### Table of minimum direct gaps for crystals that contain oxygen

The minimum direct gaps of 16 crystals that contain oxygen are tabulated below. I obtained them from calculations with GLLB-SC, carried out in GPAW 26.7.0. The crystal structures were relaxed beforehand with LDA. I derived the mean atomic mass from each formula. It is not an output of the calculations.

| crystal | structure | mean atomic mass (u) | minimum direct gap (eV) |
|---|---|---|---|
| HfO2 | P4_2/mnm | 70 | 7.086 |
| CaHfO3 | Pnma | 53 | 7.748 |
| Ta2VSbO10 | Pm | 50 | 2.516 |
| SrTiSeO2 | Pmm2 | 49 | 2.324 |
| HfSiO4 | I-4m2 | 45 | 6.989 |
| Ga3InO6 | R3 | 42 | 4.601 |
| Na4Br2O | I4/mmm | 38 | 5.885 |
| BaCaTi2O6 | P4/mmm | 37 | 4.196 |
| GeO2 | P3_121 | 35 | 6.479 |
| GeO2 | rutile | 35 | 3.814 |
| NaNbO3 | P4/mbm | 33 | 4.302 |
| MgGa2O4 | spinel | 33 | 6.389 |
| MgZnO2 | R-3m | 30 | 5.495 |
| MgZnO2 | P3m1 | 30 | 4.051 |
| MgSiO3 | R-3 | 20 | 10.296 |
| CO2 | rutile | 15 | 3.129 |

Comparing mean atomic mass with minimum direct gap across these crystals gives no recognisable trend. A close match in minimum direct gap does not mean a close match in mean atomic mass. HfO2 (7.086 eV) and HfSiO4 (6.989 eV) show this, with mean atomic masses of 70 u and 45 u.